# Computed maximum shift of a host atom and outward shift of the neighbours in point defects in crystals that contain selenium

This table holds the maximum shift of a host atom and outward shift of the neighbours of 8 point defects in crystals that contain selenium. All values were computed in LAMMPS at the Stillinger-Weber level.

| crystal | crystal structure | defect | max. shift of a host atom (Å) | mean outward shift of neighbours (Å) |
|---|---|---|---|---|
| Zn3Hg2Se5 | R3m | Zn-on-Hg antisite (site 2 of 2), cell of 30 atoms | 0.15 | −0.13 |
| Zn2TeSe | P3m1 | Te vacancy, cell of 35 atoms | 0.14 | −0.09 |
| Zn3Cd4SeS6 | R3m | S vacancy (site 6 of 6), cell of 41 atoms | 0.07 | −0.06 |
| Zn4HgSe2S3 | R3m | Hg-on-Zn antisite (site 4 of 4), cell of 30 atoms | 0.13 | 0.12 |
| ZnCdTeSe | R3m | Te-on-Se antisite, cell of 28 atoms | 0.15 | 0.12 |
| ZnCd4Te4Se | I-4m2 | Te-on-Cd antisite (next to 2 Se and 2 Te), cell of 30 atoms | 0.20 | 0.16 |
| Zn5TeSeS3 | R3m | Te-on-S antisite (site 2 of 3), cell of 30 atoms | 0.21 | 0.20 |
| HgSe | zinc blende | Hg-on-Se antisite, cell of 32 atoms | 0.35 | 0.35 |

The outward shift of the neighbours and the maximum shift of a host atom tend to go together. A larger outward shift of the neighbours usually comes with a larger maximum shift of a host atom. One case against the tendency: the Hg-on-Zn antisite in Zn4HgSe2S3 has an outward shift of the neighbours of 0.12 Å and the Zn-on-Hg antisite in Zn3Hg2Se5 one of −0.13 Å, but the maximum shift of a host atom of the Hg-on-Zn antisite in Zn4HgSe2S3 (0.13 Å) is smaller than that of the Zn-on-Hg antisite in Zn3Hg2Se5 (0.15 Å).